The table below lists the volume per atom, density and band gap of 8 crystals that contain sodium, calculated with PBE in VASP. Note the mean atomic mass column: it comes straight from the formula rather than from the calculations.

| crystal | structure | mean atomic mass (u) | volume per atom (Å³) | density (g/cm³) | band gap (eV) |
|---|---|---|---|---|---|
| Ba2NaLiSb2 | P-62m | 91.4 | 34.39 | 4.41 | 0.7 |
| NaBiTe2 | P4/mmm | 121.8 | 32.40 | 6.24 | 0.0 |
| Na3Sb | P6_3/mmc | 47.7 | 29.75 | 2.66 | 0.4 |
| Na4Tl3Hg | P-4m2 | 113.2 | 27.31 | 6.88 | 0.0 |
| NaSn2As2 | C2/m | 82.1 | 26.82 | 5.08 | 0.0 |
| Na3Li3Sb2 | P3m1 | 41.7 | 24.94 | 2.77 | 0.9 |
| NaAu | CsCl type | 110.0 | 21.77 | 8.39 | 0.0 |
| NaLiTa2O6 | Pmm2 | 48.8 | 12.69 | 6.38 | 2.2 |

Of the crystals in the table, 3 contain lithium. Their mean band gap is 1.3 eV, whereas that of the rest is 0.1 eV. Crystals with a larger band gap tend to have a lower mean atomic mass, although the trend is not perfect. Ba2NaLiSb2 and Na3Sb go against this tendency. The band gap is larger for Ba2NaLiSb2 (0.7 eV) than for Na3Sb (0.4 eV), whereas the mean atomic mass of Ba2NaLiSb2, 91.4 u, is higher than that of Na3Sb, 47.7 u.

Band gaps from PBE are normally underestimated when compared with measurement.